### Debye temperature, elastic constant C33 and Poisson's ratio across crystals of space group P3m1

The table lists 10 crystals of space group P3m1 with their Debye temperature, elastic constant C33 and Poisson's ratio. I calculated all values with MACE-MPA-0 in MACE 0.3.16.

```
crystal,elastic Debye temperature (K),C33 (GPa),Poisson's ratio
GaAuSe2,120.07,84.5,0.42
LuBiO3,202.12,180.5,0.43
Zn3TeSeS,245.15,102.5,0.31
NiCuPt,329.12,284.5,0.33
AlInP2,364.00,144.6,0.30
GaB3As4,384.12,195.8,0.32
TiTa2VC2,387.05,392.6,0.34
Zr3Ta3Al2C4,486.86,309.8,0.25
NbMo3C2N2,639.81,695.2,0.32
Al2BN3,865.00,529.2,0.31
```

On the whole, the Debye temperature follows the elastic constant C33: a higher elastic constant C33 mostly comes with a higher Debye temperature. LuBiO3 and Zn3TeSeS do not fit the tendency. With 180.5 GPa against 102.5 GPa, LuBiO3 has the higher elastic constant C33, while its Debye temperature of 202.12 K is lower than the 245.15 K of Zn3TeSeS. The highest Debye temperature in the table belongs to Al2BN3, at 865.00 K, and the lowest to GaAuSe2, at 120.07 K.